### Crystals of space group I4/mmm: density and volume per atom

For 20 crystals of space group I4/mmm, we calculated the density and volume per atom. The calculations used PET-MAD-S 1.6 and were carried out in UPET. Unlike the other columns, the mean atomic mass is not a calculated value. It is read off the formula.

| crystal | density (g/cm³) | mean atomic mass (u) | volume per atom (Å³) |
|---|---|---|---|
| W5Mo2 | 16.56 | 158.73 | 15.914 |
| Zn3AgPt4 | 15.27 | 135.54 | 14.740 |
| In2AgAu11Sn2 | 15.09 | 171.35 | 18.857 |
| Ga3W | 10.94 | 98.25 | 14.916 |
| NiCu3 | 9.28 | 62.33 | 11.156 |
| TaSi2 | 9.17 | 79.04 | 14.307 |
| Cd | 8.35 | 112.41 | 22.345 |
| Cu3Si | 7.82 | 54.68 | 11.609 |
| HfPb2Se4 | 7.43 | 129.82 | 28.999 |
| ScCu2 | 6.38 | 57.35 | 14.919 |
| Ba3SnO4 | 6.14 | 74.34 | 20.120 |
| Ba2Ti2Fe2As4O | 6.07 | 72.52 | 19.852 |
| YSc2InN4 | 5.77 | 43.71 | 12.581 |
| Sn3Se2S | 5.70 | 91.02 | 26.533 |
| Co3NiSi8 | 5.08 | 38.35 | 12.536 |
| Cs2GeSnBr2Cl4 | 3.77 | 75.88 | 33.454 |
| Sc2BN3 | 3.67 | 23.79 | 10.758 |
| BaAl4 | 3.45 | 49.05 | 23.609 |
| TiAl4Cu | 3.30 | 36.56 | 18.384 |
| Na3ScI4F2 | 2.52 | 65.95 | 43.459 |

In most cases, the crystals with the higher density also show the higher mean atomic mass. NiCu3 and Sn3Se2S go against this tendency. NiCu3 has the higher density, 9.28 g/cm³ against 5.70 g/cm³. Yet its mean atomic mass is lower, 62.33 u against 91.02 u. Sn3Se2S is built from heavier atoms than NiCu3. Even so, its density is lower. Each atom in Sn3Se2S has 26.533 Å³ of room, while in NiCu3 it has only 11.156 Å³. Because density is mass per volume, the looser packing decides the outcome. A similar case involves Cu3Si and Cs2GeSnBr2Cl4. Here Cu3Si has the higher density of the two, 7.82 g/cm³ compared with 3.77 g/cm³. But its mean atomic mass, 54.68 u, is lower than the 75.88 u found for Cs2GeSnBr2Cl4. Cs2GeSnBr2Cl4 has the heavier atoms of the pair. It still ends up less dense than Cu3Si. Its atoms are spread out more, at 33.454 Å³ each compared with 11.609 Å³. The extra room more than cancels the extra mass.